Change in volume per atom, distance to the site's neighbours and density of states near the Fermi level for a set of point defects in crystals that contain tin

Listed below are 8 point defects in crystals that contain tin. For each, the change in volume per atom, distance to the site's neighbours and density of states near the Fermi level were obtained by calculation with PBEsol in the unnamed plane-wave code.

```
crystal,crystal structure,defect,change in volume (%),mean distance to neighbours (Å),DOS within 0.4 eV of the Fermi level (states/eV per atom)
Si2Ge2SnC,Cm,16.7% Bi,1.0,2.339,0.2
Zn3CdAg3Sn,Pmm2,"Ga-doped, cell of 32 atoms",-1.3,3.093,0.3
CuAg2Sn,Pmn2_1,"In-doped, cell of 32 atoms",-0.3,2.868,0.3
Pt3Sn,Cmmm,"Bi-doped, −1.5% biaxial strain in the (110) plane, cell of 32 atoms",1.0,2.874,0.4
SiSn,R3m,25% Ga,1.3,2.530,0.2
GeSn2C,P-4m2,"In-doped, cell of 32 atoms",-0.3,2.446,0.2
Pt3Sn4,R-3m,6.25% Pb,0.7,2.935,0.3
Si2Sn,C2/m,25% As,-3.0,2.617,0.3
```

The distance to the site's neighbours ranges from 2.339 Å for Si2Ge2SnC with 16.7% Bi to 3.093 Å for Ga-doped Zn3CdAg3Sn. Crystals with a higher density of states near the Fermi level tend to have a larger distance to the site's neighbours as well.

Of Bi-doped Pt3Sn and Ga-doped Zn3CdAg3Sn, it is Bi-doped Pt3Sn that has the higher density of states near the Fermi level (0.4 states/eV per atom, against 0.3 states/eV per atom for Ga-doped Zn3CdAg3Sn). Its distance to the site's neighbours, however, is smaller: 2.874 Å against 3.093 Å. The mean distance to the site's neighbours is 2.495 Å over the 3 crystals that contain silicon and 2.843 Å over the remaining ones.